Calculated formation energy, density, volume per atom and band gap of crystals that contain magnesium

We ran LAK calculations in VASP on 11 crystals that contain magnesium and collected their formation energy, density, volume per atom and band gap in the table below.

```
crystal,formation energy (eV/atom),density (g/cm³),volume per atom (Å³),band gap (eV)
Li5Mg3 (Cmmm),-0.03,1.1,20.22,0.000
MgAl2C2 (P-3m1),-0.18,3.0,11.32,2.361
MgGeAs2 (I-42d),-0.34,4.0,25.57,1.323
MgZnSe2 (P3m1),-1.15,4.1,25.19,2.543
Mg3ZnSi2Ge2O12 (P1),-2.61,4.1,10.81,3.873
MgGeN2 (P3m1),-0.52,4.3,12.20,0.764
MgGeN2 (Pna2_1),-0.73,4.3,12.02,3.518
Mg3ZnO4 (P4/mmm),-2.68,4.4,9.50,3.524
Mg2Sb2O7 (C2/m),-2.12,4.4,13.72,3.028
MgGeN2 (R-3m),-0.44,5.5,9.51,3.279
Mg2Bi2O7 (C2/m),-1.54,5.8,14.96,0.866
```

The volume per atom and the band gap mostly move in opposite directions here, with a few crystals out of step. For MgZnSe2 and MgGeN2 (P3m1) the rule breaks down. The volume per atom is 25.19 Å³ for MgZnSe2 and 12.20 Å³ for MgGeN2 (P3m1), while the band gap is 2.543 eV for MgZnSe2 and 0.764 eV for MgGeN2 (P3m1), so the band gap of MgZnSe2 is larger. Although MgGeN2 (P3m1) and MgGeN2 (Pna2_1) are close in volume per atom (12.20 Å³ and 12.02 Å³), they are well apart in band gap (0.764 eV and 3.518 eV). The largest band gap belongs to Mg3ZnSi2Ge2O12, with 3.873 eV, and the smallest band gap to Li5Mg3, with 0.000 eV. Split the table in two: the 3 crystals that contain zinc average 3.313 eV in band gap, and the rest average 1.892 eV.